**Screening of crystals that contain antimony: longitudinal speed of sound, volume per atom and bulk modulus**

Calculations with PBEsol in the unnamed code provided the longitudinal speed of sound, volume per atom and bulk modulus of 12 crystals that contain antimony, which are presented in the following table.

```
crystal              longitudinal speed of sound (km/s)  volume per atom (Å³)  bulk modulus (GPa)
Al4SbAsP2 (Pmm2)                                  6.146                22.988                  73
Ca6Ag6SbAsP4 (P-6)                                4.839                20.184                  72
AlGa3Sb3As (Cm)                                   4.342                27.158                  55
BiSb7 (R3m)                                       3.259                30.701                  43
Al3Ga2InSb4P2 (C2)                                4.712                26.572                  60
Sr3Si2Sb4 (C2/c)                                  3.728                31.574                  36
Al2Ga2Sb3P (Cmm2)                                 4.715                26.484                  59
Zn2Ge2Sb3P (C2)                                   4.322                25.702                  58
Ti4Co4Sb3As (P-43m)                               6.027                15.864                 161
Al2GaInSbAs3 (Cm)                                 4.692                25.572                  61
LaAgSb2 (P4/nmm)                                  3.842                25.516                  71
Zn3Ga3Sb2AsS3 (Cm)                                4.662                22.985                  62
```

For most pairs of crystals in the table, the one with the higher longitudinal speed of sound also has the higher bulk modulus. Al2Ga2Sb3P and LaAgSb2 go against this tendency. Al2Ga2Sb3P has the higher longitudinal speed of sound of the two (4.715 km/s against 3.842 km/s). Yet its bulk modulus is lower: 59 GPa against 71 GPa. Of all entries, Al4SbAsP2 has the highest longitudinal speed of sound and BiSb7 the lowest longitudinal speed of sound, at 6.146 km/s and 3.259 km/s respectively. Crystals that contain arsenic, 6 in number, show a mean longitudinal speed of sound of 5.118 km/s, while the others show 4.096 km/s.